**Formation energy, density and mean nearest-neighbour distance for crystals that contain antimony**

Below are the formation energy, density and mean nearest-neighbour distance of 8 crystals that contain antimony. These were computed, not measured. We used MACE-MPA-0 as run in MACE. No calculation was needed for the mean atomic mass. The formula fixed it.

```
crystal	formation energy (eV/atom)	density (g/cm³)	mean nearest-neighbour distance (Å)	mean atomic mass (u)
CsSbH2O4 (P2_1)	-1.4535	3.557	1.5252	40.1
TaSbO5 (Cc)	-2.2276	7.431	1.9428	54.7
Ba2BiSbO6 (C2/m)	-2.1963	7.139	2.2099	70.1
MgSiSb2 (R3m)	0.0657	3.866	2.6424	74.0
Cu3SbSe4 (I-42m)	-0.1890	5.525	2.4583	78.5
GeSb (P4/mmm)	0.2313	6.362	2.9059	97.2
MnPd2Sb (Heusler)	-0.3511	9.521	2.8048	97.4
BiSb (R3m)	-0.0097	7.902	3.0164	165.4
```

Mean nearest-neighbour distance and mean atomic mass tended to rise together. A larger mean nearest-neighbour distance usually came with a higher mean atomic mass. The tendency failed for MgSiSb2 and Cu3SbSe4. MgSiSb2 had a larger mean nearest-neighbour distance (2.6424 Å against 2.4583 Å). But its mean atomic mass of 74.0 u was lower than the 78.5 u of Cu3SbSe4. The mean nearest-neighbour distance ranged from 1.5252 Å for CsSbH2O4 to 3.0164 Å for BiSb.